## Formation energy, mean nearest-neighbour distance and density of crystals of space group Pnma from calculation

We calculated the formation energy, mean nearest-neighbour distance and density of 13 crystals of space group Pnma with PET-OMat-S in UPET, and the table collects the results.

| crystal | formation energy (eV/atom) | mean nearest-neighbour distance (Å) | density (g/cm³) |
|---|---|---|---|
| FeB | -0.37 | 1.97 | 6.944 |
| CuAsS | -0.18 | 2.29 | 4.787 |
| Co2As | -0.13 | 2.31 | 8.913 |
| CoGe | -0.21 | 2.35 | 8.207 |
| CoMoSi | -0.50 | 2.36 | 8.033 |
| MnAs | -0.29 | 2.36 | 7.621 |
| Ru2Si | -0.38 | 2.46 | 9.623 |
| MoAs | -0.24 | 2.55 | 8.614 |
| ZrPbS3 | -1.16 | 2.59 | 5.226 |
| TlAgSe | -0.25 | 2.89 | 8.550 |
| ThGa | -0.53 | 2.89 | 9.684 |
| YPt | -1.26 | 2.89 | 10.556 |
| SrCaGe | -0.61 | 3.14 | 3.577 |

- The highest formation energy belongs to Co2As, at -0.13 eV/atom. The lowest belongs to YPt, at -1.26 eV/atom.
- Comparing any two crystals, the one with the larger mean nearest-neighbour distance usually has the lower formation energy.
- The tendency does not hold for TlAgSe and CoMoSi. Although TlAgSe has the larger mean nearest-neighbour distance, 2.89 Å compared with 2.36 Å, its formation energy of -0.25 eV/atom is higher than the -0.50 eV/atom of CoMoSi.
- Averaged over the 4 crystals that contain arsenic, the formation energy is -0.21 eV/atom. For the remaining crystals the mean is -0.59 eV/atom.
- With mean nearest-neighbour distances of 2.55 Å and 2.59 Å, MoAs and ZrPbS3 are almost equal in this respect. Their formation energies, -0.24 eV/atom and -1.16 eV/atom, are not.